Here 11 point defects in crystals that contain selenium are compared by their change in volume per atom and distance to the site's neighbours, each value calculated with PET-OMat-S as implemented in UPET.

```
crystal    crystal structure                                                                defect  change in volume (%)  mean distance to neighbours (Å)
Pb6SeS5                P-3m1                                                              16.7% Cu                  −4.6                           2.8633
MgCd4Se4S               Imm2                                                              12.5% As                   0.2                           2.6265
MgHgSe2                  R3m                                                              7.14% As                   0.2                           2.5736
MgCd2SeS2                 Cm  P-doped, −2.4% biaxial strain in the (11-20) plane, cell of 24 atoms                   0.3                           2.4707
Sn3Te2Se               P-3m1                                             S-doped, cell of 24 atoms                   0.5                           3.0335
InCuSe2                I-42d                                                              12.5% Sn                   0.7                           2.7328
NbCu3Se4               P-43m                                            Te-doped, cell of 32 atoms                   0.9                           2.6239
ZnCdSe2                 P3m1                                            Ga-doped, cell of 32 atoms                   1.0                           2.5688
VCuSeS                  Pmm2                                                              12.5% Cd                   1.3                           2.6000
CdSe             zinc blende                                            Sb-doped, cell of 32 atoms                   1.6                           2.8122
Cr2Se3                   R-3                                                                25% Sn                   9.6                           2.7796
```

If the crystals are sorted by distance to the site's neighbours, the change in volume per atom column does not follow in any clear way. Reading down the column, Cr2Se3 with 25% Sn has the largest change in volume per atom, 9.6 %, and Pb6SeS5 with 16.7% Cu the smallest, −4.6 %.